Calculated maximum shift of a host atom and outward shift of the neighbours of selenium vacancies in crystals that contain selenium

The table below lists the maximum shift of a host atom and outward shift of the neighbours of 12 selenium vacancies in crystals that contain selenium, calculated with MACE-MPA-0 in MACE 0.3.16.

| crystal | crystal structure | defect | max. shift of a host atom (Å) | mean outward shift of neighbours (Å) |
|---|---|---|---|---|
| Bi2SeO2 | I4/mmm | Se vacancy, cell of 24 atoms | 0.1 | 0.00 |
| Pb5Se3S2 | C2/m | Se vacancy (site 2 of 2), cell of 29 atoms | 0.2 | 0.01 |
| ZrSe2 | P2_1/c | Se vacancy (4-fold site), cell of 23 atoms | 0.4 | 0.23 |
| GaSe | – | Se vacancy, sheet, cell of 35 atoms | 0.4 | -0.40 |
| LuTlSe2 | R-3m | Se vacancy, cell of 27 atoms | 0.5 | 0.20 |
| Mg2Cd2TeSe3 | P3m1 | Se vacancy (next to 4 Mg), cell of 31 atoms | 0.6 | -0.19 |
| Ga2SeS | – | Se vacancy, sheet, cell of 47 atoms | 0.8 | 0.00 |
| TaSe2 | – | Se vacancy, sheet, cell of 35 atoms | 0.8 | 0.34 |
| BaGa4Se7 | Pc | Se vacancy (site 4 of 7), cell of 23 atoms | 0.9 | -0.17 |
| KAg3Se2 | C2/m | Se vacancy (site 2 of 2), cell of 35 atoms | 1.0 | -0.76 |
| Cs2Se5 | P2_12_12_1 | Se vacancy (site 4 of 5), cell of 27 atoms | 1.1 | 0.39 |
| Cd2HgSeS2 | P3m1 | Se vacancy, +1.6% biaxial strain in the (0001) plane, cell of 23 atoms | 1.8 | -0.15 |

For the crystals listed, maximum shift of a host atom and outward shift of the neighbours appear to be unrelated, at least in any clear way.